Collected below are 14 crystals of space group R-3m and their Debye temperature, elastic constant C12 and elastic constant C11, each value the result of a PET-OMAD-S calculation in UPET.

```
crystal     elastic Debye temperature (K)  C12 (GPa)  C11 (GPa)
TaW3                               302.79      199.2        399
Nb2WMo2                            339.40      165.4        317
Zr2Nb3N5                           592.95      143.2        420
Hf3Nb2CN4                          531.15      142.6        451
Ta2Nb3As5                          283.57      121.3        205
Zn4C3                              287.15      114.2        187
AlB12C2                           1362.24      113.4        478
Hf2SiC                             358.23       87.6        268
Al3Cu                              342.01       50.4        115
MgAg                               248.80       46.7        107
Zn7Te6Se                           224.28       45.6         93
MgHfBi2                            167.15       33.0         85
Sr2Zn4InTl                         177.90       30.6         63
Mg4TlSb                            265.11       26.0         75
```

Looking at elastic constant C12 alone, TaW3 leads with 199.2 GPa, and Mg4TlSb trails with 26.0 GPa. Where the elastic constant C12 is higher, the elastic constant C11 is mostly higher too.

Nb2WMo2 and AlB12C2 go against this tendency. Nb2WMo2 has the higher elastic constant C12 (165.4 GPa against 113.4 GPa), yet its elastic constant C11 is lower than that of AlB12C2: 317 GPa compared with 478 GPa. Also at odds with the tendency are TaW3 and Hf3Nb2CN4. Of the two, TaW3 has the higher elastic constant C12, at 199.2 GPa against 142.6 GPa for Hf3Nb2CN4, and yet its elastic constant C11 of 399 GPa is lower than the 451 GPa of Hf3Nb2CN4. For elastic constant C12, the 3 crystals that contain magnesium average 35.2 GPa, against 110.3 GPa for the others.